The static permittivity, density and refractive index of 6 crystals of three elements were calculated with PBEsol. The program was VASP. The results are in the table.

```
crystal	static relative permittivity	density (g/cm³)	long-wavelength refractive index
Sc2InN3 (P-3m1)	45	5.86	3.09
NbTl3Se4 (I-43m)	21	7.18	2.99
BBiO4 (I-4)	13	5.71	2.38
ScPO4 (I4_1/amd)	11	3.70	1.96
NaLi5S3 (Imm2)	8	1.72	1.97
K2BrCl (C2/m)	5	2.45	1.58
```

Of all the crystals, NbTl3Se4 has the highest density. It is 7.18 g/cm³. At the other end stands NaLi5S3, with 1.72 g/cm³. The static permittivity and the density mostly rise together. A crystal with a higher static permittivity usually has a higher density. Compare Sc2InN3 and NbTl3Se4. The static permittivity is higher for Sc2InN3, 45 against 21. Still, the density of Sc2InN3 is lower, 5.86 g/cm³ against 7.18 g/cm³.